### Calculated band gap and volume per atom of crystals that contain potassium

Calculations with LDA in ABINIT gave the band gap and volume per atom of 13 crystals that contain potassium. The table shows the results. The mean atomic mass comes from the chemical formula, not from the calculations.

```
crystal          structure  band gap (eV)  mean atomic mass (u)  volume per atom (Å³)
K2Te              P6_3/mmc            1.5                  68.6                  34.0
KCdBi               P4/nmm            0.0                 120.2                  31.2
KCdSb               P4/nmm            0.0                  91.1                  29.5
K2Se              P6_3/mmc            1.7                  52.4                  28.5
K2S               P6_3/mmc            2.3                  36.8                  25.7
KCdAs               P4/nmm            0.2                  75.5                  25.4
KZnAs             P6_3/mmc            0.5                  59.8                  24.4
KCdP                P4/nmm            0.6                  60.8                  23.8
KZnP              P6_3/mmc            0.9                  45.2                  22.5
KH               rock salt            3.0                  20.1                  20.5
KNbO3     cubic perovskite            1.6                  36.0                  12.3
K2TaNbO6             Fm-3m            1.8                  44.8                  12.3
KHF2                I4/mcm            7.3                  19.5                  12.1
```

There is a trend between the volume per atom and the mean atomic mass. Crystals with a larger volume per atom mostly show a higher mean atomic mass. K2S and KCdP go against this trend. K2S has the larger volume per atom of the two, 25.7 Å³ against 23.8 Å³. Yet its mean atomic mass is lower: 36.8 u against 60.8 u. K2Te likewise goes against the tendency when set beside KCdSb. Its volume per atom of 34.0 Å³ exceeds the 29.5 Å³ of KCdSb. However, the mean atomic mass of K2Te is lower: 68.6 u, against 91.1 u for KCdSb. In this table, the volume per atom of K2Te is the largest, at 34.0 Å³. That of KHF2 is the smallest, at 12.1 Å³. In the series K2S 25.7 Å³, K2Se 28.5 Å³, K2Te 34.0 Å³, one element moves down its group. The volume per atom increases with each step.